Computed values of gap between filled and empty levels, distance to the site's neighbours, maximum atomic spin moment and change in volume per atom for point defects in crystals that contain silicon

Calculations with PBE in the unnamed plane-wave code yield the gap between filled and empty levels, distance to the site's neighbours, maximum atomic spin moment and change in volume per atom of 10 point defects in crystals that contain silicon, which the table collects.

```
crystal      crystal structure                                                                 defect  gap between filled and empty levels (eV)  mean distance to neighbours (Å)  max. spin moment of an atom (μB)  change in volume (%)
HfSiC2                      Cm  Nb-doped, −1.5% biaxial strain in the (11-20) plane, cell of 32 atoms                                     0.000                            2.048                             0.082                 -0.60
TiSiC2                     R3m                                             As-doped, cell of 48 atoms                                     0.000                            2.417                             0.093                  2.46
ScInSi2O7                   C2                                             Cd-doped, cell of 44 atoms                                     0.000                            2.354                             0.120                  0.94
Mg2SiSnO6                   R3                                             Sb-doped, cell of 40 atoms                                     0.000                            2.126                             0.129                  4.97
Mg2HfSiO6                   R3                                             Sb-doped, cell of 40 atoms                                     0.198                            2.153                             0.144                  0.59
Cs3La3Si2I4                 Cc                                             Ca-doped, cell of 24 atoms                                     0.039                            3.032                             0.151                 -0.14
Si2GeO6                     C2                                              B-doped, cell of 36 atoms                                     0.114                            1.476                             0.181                 -3.32
SiO2                        P1                                              B-doped, cell of 48 atoms                                     0.326                            1.473                             0.278                 -2.46
Si3N4                   P6_3/m                                              C-doped, cell of 42 atoms                                     0.881                            1.819                             0.373                  0.95
Si3GeO8                   Immm                                             Fe-doped, cell of 36 atoms                                     0.615                            1.876                             1.459                  1.02
```

On the whole, a larger maximum atomic spin moment goes with a larger gap between filled and empty levels. Compare Ca-doped Cs3La3Si2I4 and Sb-doped Mg2HfSiO6: the first has the larger maximum atomic spin moment, 0.151 μB against 0.144 μB, but its gap between filled and empty levels is smaller, 0.039 eV against 0.198 eV.